### Table of mean nearest-neighbour distance and band gap for crystals of space group R32 that contain silicon

Calculated with r2SCAN in VASP 6.6.1, the mean nearest-neighbour distance and band gap of 10 crystals of space group R32 that contain silicon are collected in the table below. Mean atomic masses in the table follow from the formulas and are not results of the calculations.

| crystal | mean nearest-neighbour distance (Å) | band gap (eV) | mean atomic mass (u) |
|---|---|---|---|
| CdSiO3 | 1.8924 | 2.4 | 37.7 |
| MgSiO3 | 1.8359 | 6.1 | 20.1 |
| SiO2 | 1.6141 | 6.3 | 20.0 |
| Ba3Al3SiGe2 | 2.8604 | 0.0 | 74.0 |
| ZnSiO3 | 1.8328 | 4.0 | 28.3 |
| Cr3Mo3Si2 | 2.4077 | 0.0 | 62.5 |
| HgSiO3 | 1.9006 | 0.6 | 55.3 |
| Ca2SiCO6 | 1.6088 | 4.5 | 21.6 |
| Ba3Al3Si2Ge | 2.8542 | 0.0 | 69.1 |
| V3Cr3Si2 | 2.3517 | 0.0 | 45.6 |

Band gap and mean atomic mass tend to move in opposite directions here: a higher mean atomic mass mostly comes with a smaller band gap. One exception is HgSiO3: its mean atomic mass is higher than that of V3Cr3Si2 (55.3 u against 45.6 u), yet its band gap is larger (0.6 eV against 0.0 eV).